Below are the band gaps of 17 crystals that contain oxygen. They were calculated, not measured. The method was PBE+D3(BJ), and the program was CP2K 2026.2. The geometries come from a prior relaxation with PBEsol. The mean atomic mass was taken from the formula. The calculations do not affect it.

| crystal | band gap (eV) | mean atomic mass (u) |
|---|---|---|
| InAg3O2 (Cmce) | 0.00 | 78 |
| KAuO2 (Cmcm) | 1.50 | 67 |
| BiSbO4 (P2_1/c) | 1.46 | 66 |
| LiAg3O2 (Ibam) | 0.80 | 60 |
| SrSnO3 (R-3) | 2.94 | 51 |
| ZnSnO3 (R-3) | 1.46 | 46 |
| GeSn3O8 (Cmmm) | 0.74 | 46 |
| LuPO4 (P6_422) | 5.55 | 45 |
| LuPO4 (P6_222) | 5.55 | 45 |
| AlAgO2 (P3m1) | 0.00 | 42 |
| Ge2SnO6 (C2/c) | 2.07 | 40 |
| CuO (P4_2/mmc) | 0.00 | 40 |
| Li2HIO (Pnma) | 4.46 | 32 |
| AlCuO2 (P3m1) | 0.00 | 31 |
| MgSiO3 (R-3) | 6.00 | 20 |
| SiO2 (Cmce) | 6.25 | 20 |
| NaLiO4 (P2/m) | 0.00 | 16 |

A crystal's mean atomic mass gives no clear hint of its band gap in this set. Split the table into the 3 crystals that contain silver and the others. The mean band gap is 0.27 eV in the first group. It is 2.71 eV in the second.